This section records the mean nearest-neighbour distance and net spin moment per atom calculated for 11 crystals that contain oxygen. All values came from r2SCAN calculations carried out in the unnamed plane-wave code.

```
crystal             mean nearest-neighbour distance (Å)  net moment per atom (μB)
FePbO2 (P4/mmm)                                  2.4151                     0.973
TaV2MoO8 (Cm)                                    1.8855                     0.417
DyAgO2 (I4_1/amd)                                2.2949                     1.252
NaNdO2 (I4_1/amd)                                2.3825                     0.750
Sr2MnO3 (Immm)                                   2.1373                     0.574
Sr2TiFeO6 (Fm-3m)                                2.0891                     0.400
BaSr2Fe3O9 (P-3m1)                               2.0872                     0.794
La2ScFeO6 (R-3)                                  2.0971                     0.500
KLaCr2O6 (P4/mmm)                                2.0452                     0.400
NiSb2O6 (P-31m)                                  2.0080                     0.222
LaTiAl2O6 (R32)                                  1.9534                     0.100
```

No crystal in the table exceeded DyAgO2 in net spin moment per atom (1.252 μB), and none fell below LaTiAl2O6 (0.100 μB). The net spin moment per atom and the mean nearest-neighbour distance generally rose together: a larger net spin moment per atom mostly went with a larger mean nearest-neighbour distance.

Compared with NiSb2O6, TaV2MoO8 had a larger net spin moment per atom, 0.417 μB against 0.222 μB, and yet a smaller mean nearest-neighbour distance, 1.8855 Å against 2.0080 Å, contrary to the tendency. A mean net spin moment per atom of 0.333 μB was found for the 3 crystals that contain lanthanum, against 0.673 μB for the rest.